### Computed values for crystals that contain tantalum: minimum direct gaps

The following table gives calculated values for 6 crystals that contain tantalum: the minimum direct gaps, obtained with MGGAC in VASP. The structures used here come from an earlier relaxation with HSE06. Of the listed quantities, the mean atomic mass is the one that does not depend on the calculations, since the formula determines it.

```
crystal,structure,minimum direct gap (eV),mean atomic mass (u)
Li3TaO4,I-43m,5.24,33.22
YTaO4,P2/c,5.18,55.64
Ba2ScTaO6,Fm-3m,3.86,59.66
Ba2YTaO6,C2/m,4.30,64.05
Ba2LaTaO6,C2/m,4.40,69.05
Ba2TaBiO6,C2/m,2.89,76.06
```

The minimum direct gap ranges from 2.89 eV for Ba2TaBiO6 to 5.24 eV for Li3TaO4. There is a general trend in the table. When the mean atomic mass is higher, the minimum direct gap is in most cases smaller. Compare Ba2LaTaO6 with Ba2ScTaO6: the mean atomic mass is higher for Ba2LaTaO6 (69.05 u) than for Ba2ScTaO6 (59.66 u), while the minimum direct gap of Ba2LaTaO6 (4.40 eV) is larger than that of Ba2ScTaO6 (3.86 eV). This is an exception to the tendency.